Films with (010) faces that contain sulfur compared by electron affinity and band gap

This table covers 10 films with (010) faces that contain sulfur. It shows electron affinity and band gap. Each value is a PBEsol result from VASP.

```
crystal           crystal structure                     film  electron affinity (eV)  band gap (eV)
SnS(010)                       Pnma                    4.0 Å                     4.0          1.198
BaSrZn2S2O2(010)               Amm2                    7.7 Å                     2.7          1.989
MgPbS2(010)                    Pmmn                    8.5 Å                     3.2          1.300
AgPS3(010)                     C2/m                   13.5 Å                     4.0          1.393
Pb2TeS(010)                    C2/m                   17.6 Å                     3.9          0.755
Cd2SeS(010)                  Pmc2_1                   14.6 Å                     4.6          1.049
ZnAsS(010)                     Pnma                    7.4 Å                     4.3          0.304
Cu2SiSeS2(010)                 Imm2                   22.0 Å                     4.3          0.329
Mg5Se2S3(010)                    Cm                    4.1 Å                     3.3          3.327
K4TeC4S3N4(010)                   –  13 Å, Te at the surface                     2.0          3.548
```

There is a tendency here. Crystals with a larger electron affinity mostly show a smaller band gap. One exception is SnS(010) compared with Pb2TeS(010). The electron affinity of SnS(010) is larger (4.0 eV against 3.9 eV). Its band gap, 1.198 eV, is still larger than the 0.755 eV of Pb2TeS(010). Of all the crystals here, K4TeC4S3N4(010) has the largest band gap. Its value is 3.548 eV. The smallest band gap is that of ZnAsS(010), 0.304 eV.